For 8 crystals of space group I4/mmm, we calculated the mean nearest-neighbour distance, Drude plasma energy and basal-plane product of resistivity and mean free path with PBEsol, using VASP 6.6.1, and collect the results in the following table.

```
crystal,mean nearest-neighbour distance (Å),Drude plasma energy (eV),basal-plane product of resistivity and mean free path (×10⁻¹⁶ Ω m²)
TiH2,1.90,3.180,15.8
Zr3Sn,3.04,3.991,11.4
ZrGa3,2.78,5.066,14.8
LaC2,1.74,5.829,14.0
Fe2CoNi,2.47,5.912,5.5
PdPt3,2.76,6.958,4.2
Cu3Ge,2.58,7.149,8.5
PtRh3,2.70,8.961,3.4
```

The largest mean nearest-neighbour distance in the table belongs to Zr3Sn, with 3.04 Å, and the smallest mean nearest-neighbour distance to LaC2, with 1.74 Å. In this table, the basal-plane product of resistivity and mean free path and the mean nearest-neighbour distance show no clear relation to each other.